We compute the lattice parameter a and shear modulus of 12 crystals of space group R-3m that contain fluorine with PBE, using VASP, and collect the results in the table below.

| crystal | a (Å) | shear modulus (GPa) |
|---|---|---|
| Sr2NF | 3.795 | 32.44 |
| CsNaF2 | 3.806 | 11.45 |
| AgHF2 | 3.825 | 4.76 |
| LiSbF4 | 4.032 | 14.13 |
| LiTlF4 | 4.033 | 15.90 |
| CdSnF4 | 4.047 | 20.39 |
| NaSbF4 | 4.056 | 21.75 |
| LaOF | 4.062 | 49.36 |
| CaPbF4 | 4.081 | 26.22 |
| NaBiF4 | 4.119 | 22.89 |
| SrPbF4 | 4.197 | 26.73 |
| Cs2ClF | 4.621 | 6.98 |

LaOF has the highest shear modulus in the table (49.36 GPa), and AgHF2 has the lowest shear modulus (4.76 GPa). In this set, the shear modulus does not follow the lattice parameter a in any evident way. Sr2NF and AgHF2 show that a similar lattice parameter a (3.795 Å, 3.825 Å) does not imply a similar shear modulus (32.44 GPa, 4.76 GPa).